**Calculated effective electron mass and band gap of crystals that contain tin**

The table lists the effective electron mass and band gap of 7 crystals that contain tin. All values were calculated with LDA+U in SIESTA 5.4.2. Before these calculations, all structures were relaxed with PBE.

```json
[
  {"crystal": "SnSiO4", "structure": "F-43m", "electron mass (mₑ)": 0.478, "band gap (eV)": 2.510},
  {"crystal": "HfGeSn2O8", "structure": "P2/m", "electron mass (mₑ)": 0.216, "band gap (eV)": 0.934},
  {"crystal": "Ca2TiSnO6", "structure": "I4/m", "electron mass (mₑ)": 0.588, "band gap (eV)": 2.959},
  {"crystal": "ZrSn3O8", "structure": "P2", "electron mass (mₑ)": 0.287, "band gap (eV)": 1.823},
  {"crystal": "SnO2", "structure": "P3_221", "electron mass (mₑ)": 0.359, "band gap (eV)": 1.660},
  {"crystal": "Sr2HfSnO6", "structure": "I4/m", "electron mass (mₑ)": 0.374, "band gap (eV)": 3.658},
  {"crystal": "SrCaSn2O6", "structure": "P4/mmm", "electron mass (mₑ)": 0.162, "band gap (eV)": 0.729}
]
```

Crystals with a larger band gap mostly have a larger effective electron mass as well. An exception is ZrSn3O8. Its band gap of 1.823 eV is larger than the 1.660 eV of SnO2. Its effective electron mass of 0.287 mₑ is smaller than the 0.359 mₑ of SnO2. The effective electron mass ranges from 0.162 mₑ for SrCaSn2O6 to 0.588 mₑ for Ca2TiSnO6.